Table of band gap and lattice parameter c for crystals of space group Pbcn

Below are 6 crystals of space group Pbcn. For each, the band gap and lattice parameter c are given. The values come from PBE calculations in SIESTA 5.4.2.

| crystal | band gap (eV) | c (Å) |
|---|---|---|
| NbVO4 | 0.0 | 4.8862 |
| TiO2 | 2.6 | 4.9356 |
| NbO2 | 0.0 | 5.1498 |
| W2C | 0.0 | 5.2345 |
| ZrO2 | 4.2 | 5.2454 |
| HfO2 | 4.6 | 5.2496 |

One element moves down its group in the series TiO2 2.6 eV, ZrO2 4.2 eV, HfO2 4.6 eV. The band gap increases at every step. In most cases a larger band gap goes with a larger lattice parameter c. This is a tendency, not a law. Not every pair fits. For TiO2 the band gap is 2.6 eV and the lattice parameter c is 4.9356 Å. For W2C they are 0.0 eV and 5.2345 Å. The lattice parameter c of TiO2 is smaller, although its band gap is larger.